Computed values for crystals of space group R-3m that contain carbon: longitudinal speed of sound and density

The table below covers 12 crystals of space group R-3m that contain carbon. For each one it gives the longitudinal speed of sound and density as I computed them with PET-OMat-S in UPET.

| crystal | longitudinal speed of sound (km/s) | density (g/cm³) |
|---|---|---|
| Hf5CN4 | 5.8 | 13.464 |
| Ta2CrC2 | 5.7 | 12.231 |
| TaNbC2 | 7.0 | 10.910 |
| LuNbC2 | 6.6 | 9.519 |
| TaNb3C4 | 7.4 | 9.260 |
| CrMoC2 | 7.6 | 7.510 |
| NbCr4C5 | 8.0 | 6.589 |
| Zr5Al2C3 | 6.8 | 5.474 |
| Sc2CN | 8.5 | 3.945 |
| SiC5N8 | 11.5 | 3.421 |
| SiC4 | 13.7 | 3.306 |
| SiC | 12.0 | 2.995 |

Hf5CN4 has the highest density in the table at 13.464 g/cm³, and SiC has the lowest density at 2.995 g/cm³. In general, the longitudinal speed of sound goes down as the density goes up. Where the density is higher, the longitudinal speed of sound tends to be lower. It doesn't hold for every pair. For TaNb3C4 I get a density of 9.260 g/cm³ and a longitudinal speed of sound of 7.4 km/s, for Zr5Al2C3 a density of 5.474 g/cm³ and a longitudinal speed of sound of 6.8 km/s, so TaNb3C4 has the higher density but its longitudinal speed of sound is higher.